# Crystals that contain sodium: density, band gap and mean nearest-neighbour distance

The following table collects density, band gap and mean nearest-neighbour distance for 8 crystals that contain sodium. These are calculated values, obtained with PBE using VASP 6.6.1.

| crystal | structure | density (g/cm³) | band gap (eV) | mean nearest-neighbour distance (Å) |
|---|---|---|---|---|
| Na5In3O4 | I4/mmm | 4.1 | 0.000 | 2.2921 |
| NaInH4 | R-3m | 3.4 | 0.000 | 2.0547 |
| NaSr2CBr | P4mm | 3.1 | 0.000 | 2.7363 |
| NaBO2 | Amm2 | 2.4 | 2.577 | 1.6058 |
| Na2S | P6_3/mmc | 2.1 | 1.695 | 2.8450 |
| NaLiS2 | P6_3/mmc | 2.0 | 1.313 | 2.4867 |
| Na3PS4 | I-42m | 1.8 | 2.739 | 2.3400 |
| NaH2N | Fddd | 1.3 | 1.890 | 1.3847 |

The 3 crystals that contain sulfur have a mean band gap of 1.916 eV, while the others average 0.893 eV. There is a tendency in the table for the density to be lower where the band gap is larger. An exception is NaBO2. Its band gap (2.577 eV) is larger than that of NaLiS2 (1.313 eV), while its density (2.4 g/cm³) is higher than that of NaLiS2 (2.0 g/cm³).

With PBE, calculated band gaps tend to come out smaller than the measured values. Since PBE usually gives slightly larger volumes than measured, the densities it gives are usually slightly too low.